For 6 crystals that contain sulfur I have computed the band gaps with PBE, using Quantum ESPRESSO 7.5. The results are collected in the table below. The geometries come from an earlier relaxation with PBE+D3(BJ). The column of mean atomic masses stands apart from the others: its values follow from the composition alone.

| crystal | structure | mean atomic mass (u) | band gap (eV) |
|---|---|---|---|
| Ga8Te2Se3S3 | P3m1 | 72 | 0.25 |
| Al8Te2Se3S3 | P3m1 | 50 | 0.42 |
| In8Te2Se3S3 | P3m1 | 94 | 0.18 |
| TaNbH2S6 | R3 | 47 | 0.00 |
| ReWS4 | Pm | 83 | 0.00 |
| W2Mo2SeS7 | P3m1 | 72 | 0.72 |

Between band gap and mean atomic mass the table shows no evident connection.

I note that PBE tends to give band gaps below the measured values.